### Computed ionisation energy and electron affinity for a set of films with (11-20) faces

This section turns to 18 films with (11-20) faces, whose ionisation energy and electron affinity were computed with PBE+D3(BJ) as implemented in GPAW and are listed in the table that follows. The calculations start from crystal structures that had already been relaxed with PBEsol.

| crystal | crystal structure | film | ionisation energy (eV) | electron affinity (eV) |
|---|---|---|---|---|
| SrBiSbO6(11-20) | P312 | 10.9 Å | 7.0 | 5.9 |
| BeCdSeS(11-20) | R3m | 5.8 Å | 6.0 | 3.6 |
| K2BrCl(11-20) | R-3m | 4.5 Å | 5.9 | 1.6 |
| Cd2SeS(11-20) | R3m | 4.2 Å | 5.8 | 3.6 |
| Cd2AsCl(11-20) | R3m | 4.4 Å | 5.5 | 3.7 |
| CdTe(11-20) | wurtzite | 11.5 Å | 5.3 | 3.8 |
| GeSn(11-20) | wurtzite | 4.3 Å, H-capped | 5.3 | 2.9 |
| GaAlAs2(11-20) | R3m | 10.0 Å | 5.1 | 4.4 |
| AlGa2BAs4(11-20) | P3m1 | 5.8 Å | 5.0 | 4.8 |
| GaInAsN(11-20) | P3m1 | 7.5 Å | 5.0 | 4.4 |
| AgInTe2(11-20) | R3m | 6.9 Å | 4.9 | 4.5 |
| GaSb(11-20) | wurtzite | 4.3 Å | 4.9 | 3.5 |
| AlInAsP(11-20) | R3m | 16.3 Å | 4.9 | 4.0 |
| NaBiS2(11-20) | R-3m | 8.0 Å | 4.8 | 3.0 |
| Si2Ge3C(11-20) | P3m1 | 7.4 Å | 4.6 | 4.5 |
| SiGe2Sn(11-20) | R3m | 6.2 Å, H-capped | 4.6 | 3.2 |
| BaPbH6(11-20) | R-3m | 3.6 Å | 4.5 | 3.5 |
| SrCaO2(11-20) | P-6m2 | 6.8 Å | 2.2 | 1.2 |

Of all the crystals listed, SrBiSbO6(11-20) shows the largest electron affinity (5.9 eV), while the smallest electron affinity belongs to SrCaO2(11-20) (1.2 eV). In this table, the electron affinity and the ionisation energy do not appear to be related in any clear way.